**A table of mean nearest-neighbour distance and band gap for crystals that contain rubidium**

I ran PBEsol calculations in VASP for 8 crystals that contain rubidium, and the table below gives the mean nearest-neighbour distance and band gap that came out of them. I included the mean atomic mass, though it comes from the formula alone and not from the calculations.

```
crystal,mean nearest-neighbour distance (Å),mean atomic mass (u),band gap (eV)
CsRbZrF6 (P3m1),2.2297,47.1,6.982
Rb3KTa4O12 (Cm),2.0788,60.6,3.571
CsRb2I3 (P-3m1),3.7903,114.1,3.518
Rb4GeS4 (P-43m),2.6917,60.3,2.217
Rb2Pt3Se2S2 (Cmmm),2.6666,108.7,1.111
Rb3MnF6 (I4/mmm),2.1814,42.5,0.969
Rb2SnI6 (Fm-3m),3.1291,116.8,0.000
Rb2NbCl6 (Fm-3m),2.6473,52.9,0.000
```

The mean atomic mass follows the mean nearest-neighbour distance fairly well, in the sense that crystals whose mean nearest-neighbour distance is larger mostly have a higher mean atomic mass too. An example that does not follow the pattern is CsRbZrF6, whose mean nearest-neighbour distance of 2.2297 Å exceeds the 2.0788 Å of Rb3KTa4O12, while the mean atomic mass of CsRbZrF6 (47.1 u) is lower than that of Rb3KTa4O12 (60.6 u). As usual for PBEsol, the calculated band gaps are likely smaller than the measured ones.